Computed lattice parameter c, volume per atom and formation energy for crystals of space group P6_222

With SevenNet-l3i5+D3(BJ) in SevenNet, the lattice parameter c, volume per atom and formation energy were calculated for 7 crystals of space group P6_222. The table collects the results.

```json
[
  {"crystal": "HfO2", "c (Å)": 6.717, "volume per atom (Å³)": 24.78, "formation energy (eV/atom)": -3.22},
  {"crystal": "ZnF2", "c (Å)": 6.597, "volume per atom (Å³)": 23.06, "formation energy (eV/atom)": -2.16},
  {"crystal": "TiO2", "c (Å)": 6.302, "volume per atom (Å³)": 19.88, "formation energy (eV/atom)": -2.92},
  {"crystal": "GeO2", "c (Å)": 5.923, "volume per atom (Å³)": 16.55, "formation energy (eV/atom)": -1.57},
  {"crystal": "SiO2", "c (Å)": 5.570, "volume per atom (Å³)": 13.85, "formation energy (eV/atom)": -2.81},
  {"crystal": "BeF2", "c (Å)": 5.359, "volume per atom (Å³)": 12.30, "formation energy (eV/atom)": -3.26},
  {"crystal": "CO2", "c (Å)": 4.754, "volume per atom (Å³)": 8.32, "formation energy (eV/atom)": -0.63}
]
```

The largest volume per atom in the table belongs to HfO2, at 24.78 Å³, and the smallest to CO2, at 8.32 Å³. Sorted by lattice parameter c, the crystals stand in exactly the same order as when sorted by volume per atom, without exception.